We calculate the formation energy and mean nearest-neighbour distance of 13 crystals that contain germanium. We use WC and run the calculations in SIESTA. The table below shows the results. No calculation gives the mean atomic mass. We take it from the formula.

```
crystal,structure,mean atomic mass (u),formation energy (eV/atom),mean nearest-neighbour distance (Å)
NbSiGeC,R3m,51.4,0.3147,2.0623
TaSiGeC,R3m,73.4,0.3124,2.0615
SiGeSn2,Pm,84.5,0.1023,2.5453
Si3Ge5Sn2,I-4m2,68.5,0.0678,2.4977
SiGe9,R3m,68.2,0.0068,2.4591
NiPdGe4,R-3m,75.9,-0.1812,2.4884
Ge2Sb2Se5,Cm,87.1,-0.2472,2.7060
GaGeBiS4,I-4m2,68.5,-0.3015,2.5847
Ni2SiGe,P2_1/c,54.5,-0.4384,2.3058
Si5GeN8,F-43m,23.2,-1.1501,1.8452
GeO2,Fd-3m,34.9,-1.3280,1.7368
SiGe2SnO8,P-1,35.0,-1.9241,1.8569
LiGePO4,I-4,24.9,-1.9451,1.7224
```

As a rule, a higher mean atomic mass comes with a larger mean nearest-neighbour distance. The rule is a tendency, not a law. An exception is TaSiGeC against SiGe9: TaSiGeC has the higher mean atomic mass of the two (73.4 u against 68.2 u), yet its mean nearest-neighbour distance of 2.0615 Å is smaller than that of SiGe9 (2.4591 Å). At the top of the mean nearest-neighbour distance scale stands Ge2Sb2Se5, with 2.7060 Å. At the bottom stands LiGePO4, with 1.7224 Å.